Results for point defects in crystals that contain ruthenium: distance to the site's neighbours and change in volume per atom

The following table holds calculated distance to the site's neighbours and change in volume per atom for 8 point defects in crystals that contain ruthenium. The calculations used MACE-MPA-0 and were run in MACE.

```
crystal    crystal structure                      defect  mean distance to neighbours (Å)  change in volume (%)
Sr2FeRuO6              Fm-3m                     8.33% N                           1.9467                   0.7
IrRuO4               P-42_1m  Bi-doped, cell of 24 atoms                           2.2005                   4.8
RuO2                  rutile                    12.5% Bi                           2.2212                   4.5
RuS2                    Pa-3  Cl-doped, cell of 48 atoms                           2.4464                   0.3
Al4CuRu               P4/nmm  Pt-doped, cell of 24 atoms                           2.5743                   0.4
NiRuSi4               P4/mmm  Ag-doped, cell of 24 atoms                           2.6275                   2.0
Al4RhRu3               Im-3m  Cu-doped, cell of 32 atoms                           2.6401                  -0.2
TiAlRu2              Heusler  Mn-doped, cell of 32 atoms                           2.6724                  -0.1
```

The change in volume per atom and the distance to the site's neighbours mostly move in opposite directions: crystals with a larger change in volume per atom usually show a smaller distance to the site's neighbours. RuO2 with 12.5% Bi and Sr2FeRuO6 with 8.33% N depart from this pattern. The change in volume per atom is larger for RuO2 with 12.5% Bi (4.5 %) than for Sr2FeRuO6 with 8.33% N (0.7 %), yet the distance to the site's neighbours of RuO2 with 12.5% Bi, at 2.2212 Å, is larger than the 1.9467 Å found for Sr2FeRuO6 with 8.33% N.

The change in volume per atom ranges from -0.2 % for Cu-doped Al4RhRu3 to 4.8 % for Bi-doped IrRuO4. Averaged over the 3 crystals that contain oxygen, the change in volume per atom is 3.3 %. Over the remaining crystals it is 0.5 %.